Table: elastic constant C12 and mean nearest-neighbour distance for crystals that contain manganese

The table below lists the elastic constant C12 and mean nearest-neighbour distance of 11 crystals that contain manganese, all calculated with PET-OMat-S in UPET.

| crystal | C12 (GPa) | mean nearest-neighbour distance (Å) |
|---|---|---|
| Y4MnFe3Si4 (P-4m2) | 49.70 | 2.547 |
| La2MnFeO6 (Fm-3m) | 95.83 | 2.122 |
| Mn4C (Pm-3m) | 99.90 | 2.045 |
| Mn6Cd2CN (P4/mmm) | 75.17 | 2.164 |
| SrMnFeSbO6 (R3) | 106.90 | 2.041 |
| Mn2AlAs3 (P-6m2) | 40.13 | 2.545 |
| MnCo7 (P4/mmm) | 98.42 | 2.474 |
| VMnCrAlO6 (R3) | 206.07 | 1.934 |
| Mn3Ni (Cu3Au type) | 129.28 | 2.518 |
| MnCu3 (P4/mmm) | 67.13 | 2.560 |
| MnFePd2 (P4/mmm) | 88.23 | 2.696 |

On the whole, the mean nearest-neighbour distance and the elastic constant C12 move in opposite directions: a larger mean nearest-neighbour distance tends to come with a lower elastic constant C12. Mn3Ni and La2MnFeO6 go the other way. Although the mean nearest-neighbour distance of Mn3Ni (2.518 Å) is larger than that of La2MnFeO6 (2.122 Å), the elastic constant C12 of Mn3Ni (129.28 GPa) is higher than that of La2MnFeO6 (95.83 GPa). VMnCrAlO6 comes out with the highest elastic constant C12, at 206.07 GPa, while Mn2AlAs3 has the lowest elastic constant C12, at 40.13 GPa. Looking at the 3 crystals that contain oxygen, their elastic constant C12 averages 136.27 GPa. The other crystals average 81.00 GPa. With a mean nearest-neighbour distance of 2.547 Å for Y4MnFe3Si4 and 2.518 Å for Mn3Ni, the two are almost equal there, yet the elastic constant C12 is 49.70 GPa against 129.28 GPa.